Below are band gaps of 11 crystals of space group C222. None of the values is measured. They were computed in Quantum ESPRESSO 7.5 with WC. Before these calculations, each structure was relaxed with PBEsol. Unlike the other columns, the mean atomic mass is taken from the formula.

\begin{tabular}{lrr}
\hline
crystal & band gap (eV) & mean atomic mass (u) \\
\hline
CoAuSn8 & 0.0 & 120.6 \\
Al8CuPtIr2 & 0.0 & 71.6 \\
Al8NiCuIr2 & 0.0 & 60.2 \\
GeSn3O8 & 1.3 & 46.4 \\
Zr2HfTiO8 & 3.0 & 44.7 \\
ZrHfTi2O8 & 2.3 & 41.1 \\
Ge3SnO8 & 1.7 & 38.7 \\
HfSi2O6 & 5.0 & 36.7 \\
ZrTi3O8 & 2.3 & 30.2 \\
ZrSi2O6 & 5.2 & 27.0 \\
ZrSi4GeO12 & 4.7 & 26.0 \\
\hline
\end{tabular}

A mean band gap of 5.0 eV holds for the 3 crystals that contain silicon. The remaining ones average 1.3 eV. The trend is negative. A larger band gap usually comes with a lower mean atomic mass. Not every pair fits. For Zr2HfTiO8, the band gap is 3.0 eV, larger than the 1.7 eV of Ge3SnO8. Its mean atomic mass of 44.7 u is higher than the 38.7 u of Ge3SnO8.